## Calculated work function and density of states near the Fermi level for films with (100) faces

This table holds calculated work function and density of states near the Fermi level for 8 films with (100) faces. The calculations used rVV10 and were run in VASP 6.6.1. The geometries come from a prior relaxation carried out with r2SCAN.

```
crystal         crystal structure    film  work function (eV)  DOS within 0.2 eV of the Fermi level (states/eV per atom)
HfSi(100)                    Pnma  10.2 Å                 3.2                                                       0.63
TiSi(100)                    Cmmm   3.6 Å                 3.9                                                       1.40
Ta4W(100)                    I4/m   3.6 Å                 4.3                                                       1.29
NbWSi2Ge2(100)               C2/m  16.3 Å                 4.4                                                       0.46
ThOs2Si2(100)              I4/mmm   8.4 Å                 4.5                                                       0.71
WGe2(100)                  I4/mmm   8.3 Å                 4.9                                                       0.52
NiPtSi2(100)               Pmn2_1   7.0 Å                 5.0                                                       0.43
RuB2(100)                    Pmmn   7.1 Å                 5.1                                                       0.31
```

Crystals with a higher density of states near the Fermi level mostly have a smaller work function. Against this trend, Ta4W(100) has a work function of 4.3 eV, which is larger than the 3.2 eV of HfSi(100), although its density of states near the Fermi level of 1.29 states/eV per atom is higher than the 0.63 states/eV per atom of HfSi(100). I split the table into the 5 crystals that contain silicon and the others. The mean work function is 4.2 eV in the first group and 4.8 eV in the second.